The formation energy, density and volume per atom of 12 crystals of space group Fmmm appear in the table that follows. They come from calculations with SevenNet-l3i5, carried out in SevenNet. We should add that the mean atomic mass comes from the formula of each crystal rather than from the calculations.

| crystal | formation energy (eV/atom) | density (g/cm³) | mean atomic mass (u) | volume per atom (Å³) |
|---|---|---|---|---|
| Sc3InN4 | -1.368 | 5.311 | 38 | 11.9 |
| Zr2CN | -1.345 | 6.776 | 52 | 12.8 |
| Zr2Hf2Ni7Ge6 | -0.673 | 9.504 | 82 | 14.2 |
| Ca2CdGe | -0.469 | 4.247 | 66 | 25.9 |
| Ca2ZnGe | -0.453 | 3.782 | 55 | 23.9 |
| Ta2VSi6 | -0.394 | 7.590 | 65 | 14.1 |
| In2TeS | -0.357 | 5.272 | 97 | 30.7 |
| Fe2PdPt5 | -0.113 | 16.720 | 149 | 14.8 |
| TaMo4 | -0.080 | 11.508 | 113 | 16.3 |
| TaW6 | -0.036 | 18.530 | 183 | 16.4 |
| W3Mo2 | -0.018 | 15.359 | 149 | 16.1 |
| TiW2 | -0.009 | 14.246 | 139 | 16.1 |

As a general tendency, where the mean atomic mass is higher, the formation energy is higher too. Compare Zr2Hf2Ni7Ge6 with Ca2ZnGe: Zr2Hf2Ni7Ge6 has the higher mean atomic mass, 82 u as against 55 u, and yet its formation energy (-0.673 eV/atom) is lower than that of Ca2ZnGe (-0.453 eV/atom). Comparing TaW6 with TiW2 gives another exception. Although TaW6 has the higher mean atomic mass, at 183 u against 139 u, its formation energy of -0.036 eV/atom is lower than the -0.009 eV/atom found for TiW2.